**Calculated distance to the site's neighbours and maximum gap near the Fermi level of point defects in crystals that contain beryllium**

The table covers 9 point defects in crystals that contain beryllium. Their distance to the site's neighbours and maximum gap near the Fermi level were obtained from calculations with r2SCAN in VASP.

```
crystal      crystal structure                      defect  mean distance to neighbours (Å)  max. gap near the Fermi level (eV)
BeCd3Se2S2                Cmm2  In-doped, cell of 32 atoms                             2.63                               1.424
BeSnAs2                  I-42d                      10% In                             2.62                               1.000
Mg2BeCd2Te5                R3m  As-doped, cell of 30 atoms                             2.54                               1.929
BeSe               zinc blende                      3.7% I                             2.52                               3.118
Be2GaCuSe4               I-42m  Mg-doped, cell of 32 atoms                             2.52                               1.586
BeAg2SnS4                  I-4  In-doped, cell of 32 atoms                             2.46                               1.437
Zn3BeS4                   P3m1   P-doped, cell of 32 atoms                             2.24                               3.037
Be3Te2S                     Cc   B-doped, cell of 36 atoms                             2.02                               2.204
BeO                   P4_2/mnm  Li-doped, cell of 32 atoms                             1.83                               7.667
```

Where the distance to the site's neighbours is larger, the maximum gap near the Fermi level is usually smaller. Compare As-doped Mg2BeCd2Te5 and In-doped BeAg2SnS4: distance to the site's neighbours 2.54 Å and 2.46 Å, maximum gap near the Fermi level 1.929 eV and 1.437 eV. Despite the larger distance to the site's neighbours, As-doped Mg2BeCd2Te5 has the larger maximum gap near the Fermi level. In-doped BeCd3Se2S2 marks the upper end of the distance to the site's neighbours range with 2.63 Å, and Li-doped BeO the lower end with 1.83 Å.